# Calculated density of states near the Fermi level and net spin moment per atom of crystals that contain ruthenium

This table gives the density of states near the Fermi level and net spin moment per atom of 9 crystals that contain ruthenium. The values come from PBE calculations run in SIESTA. The crystal structures had been relaxed with PBEsol before these calculations. The mean atomic mass is not a result of the calculations. It follows from the formula.

| crystal | structure | DOS within 0.2 eV of the Fermi level (states/eV per atom) | mean atomic mass (u) | net moment per atom (μB) |
|---|---|---|---|---|
| Ta4CoRuMo2 | R-3m | 0.46 | 134 | 0.14 |
| Sr2HfRuO6 | P4/mmm | 0.47 | 55 | 0.00 |
| LaTi2RuO6 | Cm | 0.23 | 43 | 0.30 |
| CoRu | Cm | 1.26 | 80 | 0.23 |
| CoRu3 | Pmm2 | 1.00 | 91 | 0.11 |
| Sr2ZrRuO6 | P4/mmm | 0.46 | 46 | 0.00 |
| Sr2ZrRuO6 | I4/m | 0.26 | 46 | 0.20 |
| HfRuPb2O6 | I4/m | 0.29 | 79 | 0.20 |
| CoRu3 | P-6m2 | 0.89 | 91 | 0.30 |

Split the table by whether the crystals contain strontium. The 3 that do have a mean net spin moment per atom of 0.07 μB. The others average 0.21 μB. In this table, the net spin moment per atom does not follow the density of states near the Fermi level in any clear way.